**Results for crystals of space group Pm that contain sulfur: mean nearest-neighbour distance and formation energy**

Calculations with rev-vdW-DF2 in VASP yield the mean nearest-neighbour distance and formation energy of the 12 crystals of space group Pm that contain sulfur in the table. The column of mean atomic mass is derived from the formula rather than calculated.

| crystal | mean nearest-neighbour distance (Å) | mean atomic mass (u) | formation energy (eV/atom) |
|---|---|---|---|
| Al8Se7S | 2.44 | 50.04 | −0.768 |
| TiSn3S8 | 2.53 | 55.04 | −0.708 |
| VSnSe2S2 | 2.45 | 65.29 | −0.566 |
| Ge8TeSe4S3 | 2.53 | 70.04 | −0.265 |
| Ga8Se7S | 2.45 | 71.42 | −0.584 |
| WMo3Te2S6 | 2.46 | 76.60 | −0.794 |
| TiSn3Se7S | 2.64 | 82.40 | −0.532 |
| W2Mo2TeSe3S4 | 2.47 | 87.69 | −0.745 |
| Mo4Te3Se4S | 2.56 | 92.88 | −0.544 |
| In8Se7S | 2.65 | 93.96 | −0.496 |
| Pt3MoTe3Se4S | 2.55 | 117.66 | −0.134 |
| Pt4Te6SeS | 2.61 | 138.08 | −0.258 |

Crystals with a larger mean nearest-neighbour distance tend to have a higher mean atomic mass as well. An exception is TiSn3S8: its mean nearest-neighbour distance is larger than that of Ga8Se7S (2.53 Å against 2.45 Å), yet its mean atomic mass is lower (55.04 u against 71.42 u). In the series Al8Se7S 2.44 Å, Ga8Se7S 2.45 Å, In8Se7S 2.65 Å, one element descends its group and the mean nearest-neighbour distance grows steadily. The mean nearest-neighbour distance ranges from 2.44 Å for Al8Se7S to 2.65 Å for In8Se7S.